Crystals of space group P4/mmm, calculated maximum atomic spin moment and formation energy

Calculated maximum atomic spin moment and formation energy of 10 crystals of space group P4/mmm (PBE, VASP). The mean atomic mass column comes from the formula alone.

| crystal | max. spin moment of an atom (μB) | mean atomic mass (u) | formation energy (eV/atom) |
|---|---|---|---|
| AlGa2Ni4B2 | 0.0 | 47.0 | −0.221 |
| In2Ni8As | 0.0 | 70.4 | −0.124 |
| Zn3CoPd | 0.0 | 72.3 | −0.209 |
| Y4Al16Co2Ni | 0.0 | 41.9 | −0.493 |
| NbIn3Ni12 | 0.3 | 71.4 | −0.130 |
| LiAl3Ni12 | 0.5 | 49.5 | −0.319 |
| Sr2HfRuO6 | 1.4 | 55.1 | −2.571 |
| Y4CrGa16Co2 | 1.5 | 71.4 | −0.470 |
| SrCoTeO2 | 2.0 | 61.2 | −0.649 |
| DyBi2O4F | 4.8 | 82.9 | −2.114 |

- In most cases a crystal with a higher formation energy has a smaller maximum atomic spin moment.
- The trend does not hold for NbIn3Ni12 and Y4Al16Co2Ni. NbIn3Ni12 has the higher formation energy, −0.130 eV/atom against −0.493 eV/atom, but its maximum atomic spin moment is larger, 0.3 μB against 0.0 μB.
- Mean maximum atomic spin moment: 2.7 μB for the 3 crystals that contain oxygen, 0.3 μB for the rest.